Values of electron affinity, ionisation energy and minimum direct gap for 11 films with (100) faces follow. They were calculated with HSE06@PBE in GPAW. Structures were relaxed beforehand with PBEsol.

```
crystal        crystal structure             film  electron affinity (eV)  ionisation energy (eV)  minimum direct gap (eV)
Al3SbAs2(100)               Imm2            6.2 Å                    4.85                   5.561                     0.96
GaIn2P3(100)                Imm2            6.1 Å                    4.47                   5.656                     1.64
Si2Ge3Sn(100)              I-4m2  6.1 Å, H-capped                    3.11                   4.812                     1.70
SnSiO4(100)               Pmn2_1            5.9 Å                    5.79                   8.896                     3.13
MgSiN2(100)               Pna2_1           13.2 Å                    2.16                   5.721                     3.65
LiGaSeS(100)              Pmn2_1            7.8 Å                    3.48                   6.601                     3.28
NaGeNO(100)               Pca2_1           14.0 Å                    2.84                   6.538                     3.70
Ga5As3P2(100)               Imm2            3.9 Å                    3.44                   5.768                     2.33
GaAlP2(100)               Pmn2_1            5.8 Å                    4.30                   6.157                     2.21
NaBiS2(100)                 Fdd2            9.9 Å                    3.76                   5.156                     1.50
K3AuGe4(100)                Pmmn           16.4 Å                    2.70                   3.310                     0.70
```

At 8.896 eV, the ionisation energy of SnSiO4(100) is the highest ionisation energy in the table. At 3.310 eV, that of K3AuGe4(100) is the lowest ionisation energy. A higher ionisation energy tends to go with a larger minimum direct gap, with some exceptions. The trend does not hold for Al3SbAs2(100) and Si2Ge3Sn(100). Al3SbAs2(100) has the higher ionisation energy, 5.561 eV against 4.812 eV, but its minimum direct gap is smaller, 0.96 eV against 1.70 eV. Likewise, SnSiO4(100) has a higher ionisation energy than MgSiN2(100) (8.896 eV against 5.721 eV), and its minimum direct gap (3.13 eV) is nonetheless smaller than that of MgSiN2(100) (3.65 eV).